## Point defects in crystals that contain zinc: calculated distance to the site's neighbours and change in volume per atom

Calculated values of distance to the site's neighbours and change in volume per atom are given below for 15 point defects in crystals that contain zinc. All were obtained with PBEsol in the unnamed plane-wave code.

```
crystal     crystal structure                                                                defect  mean distance to neighbours (Å)  change in volume (%)
Cu2ZnSnS4                 I-4                                            Be-doped, cell of 32 atoms                            2.132                −3.661
BaZnSnSb2              Cmc2_1                                             S-doped, cell of 30 atoms                            3.099                −0.789
ZnCdSeS                  Pmm2  Cu-doped, +0.75% biaxial strain in the (100) plane, cell of 32 atoms                            2.346                −0.617
MgZnCdTe3                P3m1                                            Sb-doped, cell of 36 atoms                            2.735                −0.329
ZnAg2GeSe4                I-4                                            As-doped, cell of 32 atoms                            2.458                −0.209
MgZn5Cd2O8               P3m1                                            Ga-doped, cell of 48 atoms                            1.889                −0.208
ZnCu2GeSe4              I-42m                                            As-doped, cell of 32 atoms                            2.367                −0.179
Zn3N2                    Ia-3                                            Al-doped, cell of 40 atoms                            1.925                 0.200
Sc4Zn2CuIr               R-3m                                            Zr-doped, cell of 32 atoms                            2.810                 0.277
ZnSe                 wurtzite                                            Si-doped, cell of 36 atoms                            2.609                 1.542
MgZn2O3                    Cm                                                              8.33% In                            2.092                 2.447
Mg2Zn3Te5                 R3m                                            In-doped, cell of 30 atoms                            2.899                 2.560
ZnCu2SiSe4                I-4                                            In-doped, cell of 32 atoms                            2.637                 2.703
ZnS                  wurtzite                                            Bi-doped, cell of 36 atoms                            2.717                 3.468
MgZnO2                   C2/m                                            Au-doped, cell of 24 atoms                            2.293                 3.985
```

For S-doped BaZnSnSb2, a distance to the site's neighbours of 3.099 Å is obtained, the largest in the table. The smallest, 1.889 Å, is obtained for Ga-doped MgZn5Cd2O8. No clear relation between the distance to the site's neighbours and the change in volume per atom is found in this table. A similar distance to the site's neighbours does not imply a similar change in volume per atom: Sb-doped MgZnCdTe3 and Bi-doped ZnS, with 2.735 Å and 2.717 Å, have a change in volume per atom of −0.329 % and 3.468 %, respectively.